I calculated the static permittivity, elastic constant C33, electronic permittivity and birefringence of 17 crystals that contain germanium with PBE in VASP 6.6.1, and the table below lists the results.

| crystal | static relative permittivity | C33 (GPa) | electronic relative permittivity | birefringence, extraordinary less ordinary index |
|---|---|---|---|---|
| RbAlGeO4 (P6_3) | 7 | 164.40 | 2.7 | −0.0117 |
| GeO2 (P4_12_12) | 6 | 36.10 | 2.9 | −0.0088 |
| GeO2 (P3_221) | 6 | 94.24 | 3.1 | 0.0310 |
| Mg2GeO4 (P-3m1) | 9 | 309.88 | 3.1 | 0.0720 |
| MgZnSiGeO6 (R3) | 14 | 265.88 | 3.8 | −0.0494 |
| MgGeO3 (R32) | 12 | 334.99 | 3.9 | 0.0428 |
| SiGeO4 (P-42_1m) | 14 | 591.22 | 3.9 | 0.0701 |
| MgZnGe2O6 (R3) | 14 | 255.61 | 4.0 | −0.0695 |
| Mg2ZrGeO6 (R3) | 16 | 231.61 | 4.1 | 0.0302 |
| HfGeO4 (I-4m2) | 13 | 244.19 | 4.2 | 0.0097 |
| ZrGeO4 (I-4m2) | 14 | 241.66 | 4.5 | 0.0213 |
| LaTaGe2O8 (I-4m2) | 20 | 387.17 | 4.6 | 0.1351 |
| HfTiSiGeO8 (I-4m2) | 26 | 388.73 | 5.1 | 0.0639 |
| Si3Ge3N8 (R3) | 11 | 451.83 | 5.2 | 0.0121 |
| Si7GeC8 (P3m1) | 11 | 521.63 | 7.2 | 0.0617 |
| GeSiC2 (P6_3mc) | 11 | 473.70 | 7.6 | 0.0735 |
| Si5GeSnC5 (R3) | 13 | 385.97 | 9.4 | 0.0412 |

The elastic constant C33 runs from 36.10 GPa for GeO2 (P4_12_12) up to 591.22 GPa for SiGeO4. On the whole the elastic constant C33 goes up with the electronic permittivity, with some exceptions. Si5GeSnC5 and SiGeO4 do not fit the trend: electronic permittivity 9.4 against 3.9, yet elastic constant C33 385.97 GPa against 591.22 GPa, so the elastic constant C33 of Si5GeSnC5 is lower. Mg2ZrGeO6 and Mg2GeO4 likewise do not fit. I get a higher electronic permittivity for Mg2ZrGeO6 (4.1) than for Mg2GeO4 (3.1), and still the elastic constant C33 of Mg2ZrGeO6 (231.61 GPa) is lower than that of Mg2GeO4 (309.88 GPa). Whether every crystal here can be made is not something these calculations show. Some are only on paper.